## Crystals that contain arsenic: effective electron mass, effective hole mass and band gap

We calculated effective electron mass, effective hole mass and band gap for 6 crystals that contain arsenic. The method was revPBE+D3(BJ). The program was Quantum ESPRESSO. The results are listed below. The structures used here come from an earlier relaxation with PBEsol. Measured band gaps are usually larger than those from revPBE+D3(BJ).

| crystal | structure | electron mass (mₑ) | hole mass (mₑ) | band gap (eV) |
|---|---|---|---|---|
| AlGaInAs3 | P3m1 | 0.04 | 0.1 | 0.3 |
| AlGa2As3 | I-4m2 | 0.06 | 0.1 | 0.9 |
| Al3InSb3As | R3m | 0.15 | 0.2 | 0.6 |
| Ga2AsP | Pmn2_1 | 0.17 | 0.2 | 1.0 |
| Al4SbAs2P | P3m1 | 0.22 | 0.3 | 0.5 |
| AlBAsN | R3m | 0.35 | 0.3 | 0.3 |

A larger effective electron mass tends to go with a larger effective hole mass.